Below are the volume per atom, Young's modulus and elastic constant C33 of 11 crystals that contain arsenic. All values come from calculations with PBEsol in VASP 6.6.1.

| crystal | structure | volume per atom (Å³) | Young's modulus (GPa) | C33 (GPa) |
|---|---|---|---|---|
| MgAs2O6 | P4_2/mnm | 9.5 | 275.6 | 461.7 |
| ScAlAs2 | P3m1 | 25.4 | 35.4 | 92.6 |
| Al4GaAs2P3 | R3m | 21.4 | 111.8 | 155.9 |
| In5Sb2As3 | I-4m2 | 30.7 | 60.2 | 68.6 |
| GaInSbAs | P3m1 | 28.4 | 70.4 | 112.6 |
| Hg2GeSnAs4 | I-4 | 26.7 | 67.8 | 78.0 |
| Ga2InB2As5 | I-4m2 | 19.7 | 126.8 | 154.7 |
| La2Be3As4 | P-6m2 | 23.6 | 73.7 | 102.4 |
| MgGeAs2 | I-42d | 24.6 | 65.2 | 67.5 |
| Al2GaAs2N | I-4m2 | 17.6 | 124.2 | 108.2 |
| CsZn4AsN2 | P4/mmm | 17.1 | 67.2 | 88.2 |

Crystals with a higher elastic constant C33 mostly have a higher Young's modulus as well. With an elastic constant C33 of 92.6 GPa, ScAlAs2 exceeds Hg2GeSnAs4 (78.0 GPa) in this respect, yet the Young's modulus of ScAlAs2, 35.4 GPa, is lower than that of Hg2GeSnAs4, 67.8 GPa. Some of these crystals exist only on paper, and calculations like these do not tell whether all of them can be made.